For 11 crystals that contain ruthenium we calculated the maximum zone-centre phonon frequency without LO shift and elastic constant C12 with PET-OMat-S in UPET 0.3.1, and the table collects the results.

| crystal | structure | max. phonon at Γ, no LO shift (cm⁻¹) | C12 (GPa) |
|---|---|---|---|
| RuBC | P6_3mc | 820.47 | 174.35 |
| SrRu2PbO6 | Fm-3m | 656.60 | 119.25 |
| ZrHfRuN3 | P3m1 | 543.69 | 154.02 |
| Al6NiRu | P-6m2 | 397.26 | 142.34 |
| PdRuSi4 | R-3m | 339.65 | 136.50 |
| LiCd2Ru | Heusler | 310.33 | 78.47 |
| Nb3AlRu2 | P4/mmm | 288.91 | 90.28 |
| Ru6SiGe | P4/mmm | 271.45 | 193.69 |
| CoNiRu2 | R-3m | 243.86 | 153.42 |
| Ni3PtRu4 | P4/mmm | 234.14 | 178.84 |
| Cd3CoAgRu3 | P4mm | 205.65 | 82.78 |

Sorting by elastic constant C12 tells you little about the maximum zone-centre phonon frequency without LO shift. The two don't follow each other in any obvious way in this set.